## Calculated density of states near the Fermi level and substitution energy for point defects in crystals that contain magnesium

For 14 point defects in crystals that contain magnesium, density of states near the Fermi level and substitution energy were calculated with r2SCAN, using VASP. The table gives the results.

| crystal | crystal structure | defect | DOS within 0.4 eV of the Fermi level (states/eV per atom) | substitution energy (eV) |
|---|---|---|---|---|
| MgB2 | P6/mmm | P-doped, cell of 72 atoms | 0.205 | -0.4 |
| Mg3Sc2Ru | P4/mmm | Cd-doped, cell of 54 atoms | 0.415 | -0.3 |
| CaMg3 | Fm-3m | Cd-doped, cell of 32 atoms | 0.465 | -0.3 |
| MgZn2 | cubic Laves | Hf-doped, cell of 24 atoms | 0.288 | -0.3 |
| Ba2MgGa7 | P-4m2 | Sn-doped, cell of 40 atoms | 0.265 | -0.1 |
| BaMg2 | P6_3/mmc | Ca-doped, cell of 36 atoms | 0.757 | 0.1 |
| LaMgGa | P-62m | Li-doped, cell of 27 atoms | 0.418 | 0.2 |
| Mg6GaSb | Pmm2 | Bi-doped, cell of 32 atoms | 0.405 | 0.3 |
| YMgAg | P-62m | Sr-doped, cell of 27 atoms | 0.780 | 0.5 |
| MgSc | CsCl type | Li-doped, cell of 32 atoms | 1.023 | 0.6 |
| MgAl2Cu | Cmcm | Cd-doped, cell of 48 atoms | 0.249 | 0.7 |
| MgGa3 | P6_3/mmc | Cd-doped, cell of 24 atoms | 0.387 | 0.8 |
| BaMg2Ge2 | I4/mmm | Pb-doped, cell of 25 atoms | 0.347 | 1.1 |
| MgSnSb2 | R3m | B-doped, cell of 28 atoms | 0.247 | 2.2 |

Across these crystals, substitution energy does not follow density of states near the Fermi level in any clear way. Cd-doped MgAl2Cu and B-doped MgSnSb2 have nearly the same density of states near the Fermi level, 0.249 states/eV per atom and 0.247 states/eV per atom. Their substitution energy differs clearly: 0.7 eV against 2.2 eV. The substitution energy ranges from -0.4 eV for P-doped MgB2 to 2.2 eV for B-doped MgSnSb2.